A table of minimum direct gap and electron affinity for films with (110) faces

The table lists the minimum direct gap and electron affinity of 8 films with (110) faces. All values were calculated with HSE06 in VASP 6.6.1. Relaxation of the structures was done separately, with PBEsol.

```
crystal            crystal structure                    film  minimum direct gap (eV)  electron affinity (eV)
CsI(110)                   CsCl type                   9.6 Å                      4.3                     1.3
SrCaPBr(110)                  P4/mmm                  12.3 Å                      1.2                     2.5
ZnTe(110)                zinc blende                   4.3 Å                      3.2                     2.6
Pb2SeS(110)                     P4mm                  15.3 Å                      1.2                     3.5
CdSnAs2(110)                   I-42d                   4.3 Å                      1.8                     4.0
Cs2Ga2Br3Cl3(110)               Fmm2                  11.3 Å                      1.8                     4.4
B7As5N2(110)                       –  12 Å, N at the surface                      0.6                     4.5
InN(110)                 zinc blende                  14.1 Å                      1.0                     4.9
```

Crystals with a larger minimum direct gap tend to have a smaller electron affinity. CdSnAs2(110) and SrCaPBr(110) go against this. CdSnAs2(110) has the larger minimum direct gap (1.8 eV against 1.2 eV), yet its electron affinity is larger (4.0 eV against 2.5 eV). Likewise, Cs2Ga2Br3Cl3(110) has a larger minimum direct gap than Pb2SeS(110), at 1.8 eV against 1.2 eV, and still a larger electron affinity, at 4.4 eV against 3.5 eV. The range of electron affinity runs from 1.3 eV for CsI(110) up to 4.9 eV for InN(110).